For this comparison I took 15 crystals of space group Pmmm that contain oxygen and calculated their density and volume per atom with PBE, using VASP. The mean atomic mass is not a result of the calculations. I read it off the formula.

| crystal | density (g/cm³) | volume per atom (Å³) | mean atomic mass (u) |
|---|---|---|---|
| InBiO | 6.71 | 28.0 | 113 |
| TlO2 | 5.72 | 22.9 | 79 |
| SrHfO | 7.55 | 20.7 | 94 |
| Hg2O | 12.58 | 18.4 | 139 |
| Si4O | 2.34 | 18.2 | 26 |
| InSbO2 | 6.30 | 17.7 | 67 |
| MgCd2SO2 | 5.25 | 16.5 | 52 |
| KFeO2 | 3.22 | 16.4 | 32 |
| GaInO2 | 5.51 | 16.3 | 54 |
| NaTaO2 | 6.73 | 14.6 | 59 |
| SnO3 | 4.97 | 13.9 | 42 |
| Si2O | 3.03 | 13.2 | 24 |
| MgCd3O4 | 6.92 | 12.8 | 53 |
| LiTaO2 | 7.53 | 12.1 | 55 |
| TiHO | 4.06 | 8.8 | 22 |

The mean atomic mass and the volume per atom largely move in step: the higher the one, the larger the other, as a rule. The tendency does not hold for LiTaO2 compared with Si4O. Although the mean atomic mass of LiTaO2 is higher (55 u against 26 u), its volume per atom, 12.1 Å³, is smaller than the 18.2 Å³ of Si4O. If I separate the 3 crystals that contain indium from the others, their mean volume per atom comes to 20.7 Å³, compared with 15.7 Å³.